### Crystals that contain oxygen and their calculated density, volume per atom and band gap

We consider 7 crystals that contain oxygen. Their density, volume per atom and band gap were calculated at the rVV10 level with the unnamed plane-wave code and are listed in the table. The mean atomic mass in the table is not a result of the calculations but follows directly from the formula.

```
crystal             density (g/cm³)  mean atomic mass (u)  volume per atom (Å³)  band gap (eV)
GePb3O4 (Cm)                  8.533                 94.78                  18.4          1.473
CdGePb2O4 (I4mm)              7.431                 82.93                  18.5          0.779
GeSnO4 (Cmmm)                 6.271                 42.56                  11.3          0.408
BaZrO3 (I4/mcm)               6.040                 55.31                  15.2          3.239
SnO (Cmc2_1)                  5.958                 67.35                  18.8          1.344
LuNbSiGeO8 (I-4m2)            5.889                 41.38                  11.7          2.799
CrMo3O12 (Pm)                 4.357                 33.24                  12.7          1.074
```

- Of all entries, SnO shows the largest volume per atom and GeSnO4 the smallest, at 18.8 Å³ and 11.3 Å³ respectively.
- Crystals with a higher mean atomic mass tend to have a larger volume per atom as well, although the trend is not strict.
- GePb3O4 runs against this trend. Its mean atomic mass is higher than that of SnO (94.78 u against 67.35 u), yet its volume per atom is smaller (18.4 Å³ against 18.8 Å³).